## Crystals of space group P-1 that contain selenium: calculated band gap, lattice parameter c and formation energy

The following values of band gap, lattice parameter c and formation energy were obtained from PBEsol calculations in VASP 6.6.1 for 12 crystals of space group P-1 that contain selenium. With PBEsol, calculated band gaps are generally smaller than the measured ones.

| crystal | band gap (eV) | c (Å) | formation energy (eV/atom) |
|---|---|---|---|
| TiSnSe4O12 | 2.6 | 8.5284 | -1.3715 |
| Na2ZrSe3 | 1.2 | 8.4547 | -1.2371 |
| Na2SnSe3 | 1.1 | 8.3165 | -0.7345 |
| Ta2NbWSe8 | 0.0 | 7.2857 | -0.5272 |
| TaVSe5 | 0.0 | 7.9043 | -0.5117 |
| Tl2SnSe3 | 0.6 | 7.9848 | -0.3377 |
| PdPt3Se4S4 | 0.6 | 8.1578 | -0.2927 |
| PdPtSe2S2 | 0.4 | 8.0373 | -0.2913 |
| Rh2SbSe8 | 0.0 | 6.2134 | -0.2813 |
| RhSb2Se8 | 0.0 | 6.5953 | -0.1588 |
| SiGeSn2Se8 | 0.0 | 7.0761 | -0.1544 |
| WSe3 | 0.0 | 9.3423 | -0.0682 |

The lattice parameter c ranges from 6.2134 Å for Rh2SbSe8 to 9.3423 Å for WSe3. On the whole, a larger band gap goes together with a larger lattice parameter c in this table. The tendency does not hold for every pair. For Tl2SnSe3, the band gap is larger than for WSe3 (0.6 eV and 0.0 eV), but the lattice parameter c is smaller (7.9848 Å and 9.3423 Å).